# Density and formation energy, computed for crystals that contain aluminium

This table contains 20 crystals that contain aluminium with their density and formation energy, calculated with PET-OMat-S in UPET.

```
crystal       structure  density (g/cm³)  formation energy (eV/atom)
Zn2Al2Pd5Pt7      I-42m            14.40                       -0.50
Al2NiPt         Heusler             9.49                       -0.81
TiTaAl2Co4       P4/mmm             8.50                       -0.46
Al4NiCu2Pt         Pmm2             7.59                       -0.50
Al3Co4Ge           Pmmm             6.88                       -0.48
Al3CoNiRu          P3m1             6.68                       -0.65
AlAg               P3m1             6.60                       -0.05
AlIn7N8           P-42m             6.40                       -0.13
Y2Al4GaInN8        C2/m             5.62                       -0.88
ZrAl2Cu          P4/nmm             5.17                       -0.31
AlIn6Sb3As4         R3m             5.17                       -0.17
V2AlC          P6_3/mmc             4.87                       -0.55
Al2Co            I4/mmm             4.83                       -0.41
LaAl               Cmcm             4.68                       -0.36
Al3Mo            P4/mmm             4.60                       -0.02
AlGa2PN2           P3m1             4.36                       -0.40
AlGaIn2AsP3          Cm             4.25                       -0.35
Al6BiSbAs4         C222             4.20                       -0.29
ScAlN2           P4/nmm             4.08                       -1.53
Zn2AlAgS4         I-42m             3.91                       -0.79
```

Density ranges from 3.91 g/cm³ for Zn2AlAgS4 to 14.40 g/cm³ for Zn2Al2Pd5Pt7. Density and formation energy show no clear relation in this table. Crystals that contain platinum (3 entries) have a mean density of 10.49 g/cm³, the others one of 5.34 g/cm³.